# Data on minimum direct gaps for crystals of three elements

Calculations with G0W0@r2SCAN in VASP supplied the minimum direct gaps shown here for 12 crystals of three elements. All crystal structures had been relaxed with r2SCAN before these calculations. Only the formula is needed for the mean atomic mass, so it is not a result of the calculations.

```
crystal                mean atomic mass (u)  minimum direct gap (eV)
HfInAu (half-Heusler)                   163                     1.30
IrSbSe (P2_13)                          131                     1.87
BaWS4 (I4_1/a)                           75                     3.03
BaPdS3 (P6_3/mmc)                        68                     1.36
B2SbAs (Cm)                              55                     1.28
YCuO2 (P6_3/mmc)                         46                     3.74
LiGaS2 (I-42d)                           35                     4.88
MgZn2O3 (P3m1)                           34                     3.09
HfTi7O16 (P1)                            32                     3.88
TiVO3 (R3c)                              29                     1.06
ZrSi4C5 (P3m1)                           26                     1.56
ScPO4 (Cmmm)                             23                     3.56
```

Here, mean atomic mass and minimum direct gap show no consistent connection. Values of minimum direct gap range from 1.06 eV for TiVO3 up to 4.88 eV for LiGaS2.